Calculations with r2SCAN, carried out in Quantum ESPRESSO 7.5, yielded the effective hole mass and band gap of the 6 crystals that contain yttrium shown in the table. Prior to these calculations, the structures were relaxed with PBE. The mean atomic mass follows from the composition and is therefore not a calculated result.

| crystal | hole mass (mₑ) | mean atomic mass (u) | band gap (eV) |
|---|---|---|---|
| YScN2 (P4/mmm) | 0.4 | 40 | 0.5 |
| YNbO4 (P-4m2) | 1.5 | 41 | 2.1 |
| YAlO3 (P3m1) | 1.4 | 33 | 3.2 |
| LaYSc2O6 (P-3m1) | 1.6 | 41 | 3.8 |
| Y4ZrHfO10 (Amm2) | 1.7 | 49 | 4.7 |
| YScB2O6 (R-3) | 1.7 | 25 | 5.2 |

With 5.2 eV, the band gap of YScB2O6 is the largest in the table. That of YScN2, 0.5 eV, is the smallest. In most cases, the effective hole mass is larger where the band gap is larger. The tendency is not followed by YAlO3 and YNbO4. Although the band gap of YAlO3 is larger (3.2 eV against 2.1 eV), its effective hole mass is smaller than that of YNbO4 (1.4 mₑ against 1.5 mₑ).